Listed below are 13 crystals that contain tungsten with their mean nearest-neighbour distance, maximum zone-centre phonon frequency without LO shift and minimum optical phonon frequency, each worked out in VASP with PBEsol.

```
crystal   structure  mean nearest-neighbour distance (Å)  max. phonon at Γ, no LO shift (cm⁻¹)  min. optical phonon at Γ (cm⁻¹)
ZrWN           P3m1                               2.1558                                   562                           136.53
ZrAl6W       P4/mmm                               2.7240                                   367                           121.01
Al5CuRuW     P4/mmm                               2.6164                                   389                           110.49
WSi2           Fddd                               2.5847                                   405                           160.46
TiIr2W       P4/mmm                               2.7254                                   268                            92.43
HfTiW2O8       Cmmm                               1.9874                                   780                          −199.96
Nb3Al2W3        R32                               2.5930                                   324                            76.95
HfWC2        P4/mmm                               2.2180                                   697                           143.81
Ba2MgWO6      Fm-3m                               2.1348                                   809                           117.54
WMoO6          P4cc                               1.8175                                  1033                          −183.00
TiWN         Pmn2_1                               2.0591                                   632                           133.86
TaW2N3          R32                               2.1921                                   559                           143.78
TiTaRuW       F-43m                               2.7075                                   290                           159.28
```

No crystal here goes above the mean nearest-neighbour distance of TiIr2W, which is 2.7254 Å, or below that of WMoO6, which is 1.8175 Å. The maximum zone-centre phonon frequency without LO shift and the mean nearest-neighbour distance mostly pull in opposite directions here: a higher maximum zone-centre phonon frequency without LO shift usually comes with a smaller mean nearest-neighbour distance. Not all crystals follow this pattern. The maximum zone-centre phonon frequency without LO shift is higher for HfWC2 (697 cm⁻¹) than for ZrWN (562 cm⁻¹), whereas the mean nearest-neighbour distance of HfWC2 (2.2180 Å) is larger than that of ZrWN (2.1558 Å).

In this table a negative phonon frequency stands for an imaginary one, which means the structure is not stable in this form.